## Computed values of refractive index, static permittivity and density for crystals that contain zinc

For each of 6 crystals that contain zinc, we calculated the refractive index, static permittivity and density with r2SCAN+D3(BJ)-ATM, using the unnamed plane-wave code, and the results are collected in the table below.

```
crystal   structure  long-wavelength refractive index  static relative permittivity  density (g/cm³)
ZnCO3          R-3c                              1.80                          9.49             4.48
ZnSiO3          R3c                              1.93                         24.79             5.64
ZnGa2O4      spinel                              1.96                         10.40             6.22
Mg3ZnTe4      P-43m                              2.36                          7.96             4.21
MgZn3Se4       P3m1                              2.40                          8.62             4.78
TiZnN2         P3m1                              3.27                        165.59             5.58
```

ZnGa2O4 stands out with the highest density in the table (6.22 g/cm³), while the lowest density belongs to Mg3ZnTe4 (4.21 g/cm³). As a rule, though not without exceptions, the crystals whose density is higher also have a higher static permittivity. Look at ZnGa2O4 and TiZnN2 to see that the rule is not strict: ZnGa2O4 has a higher density (6.22 g/cm³ against 5.58 g/cm³), but a lower static permittivity (10.40 against 165.59).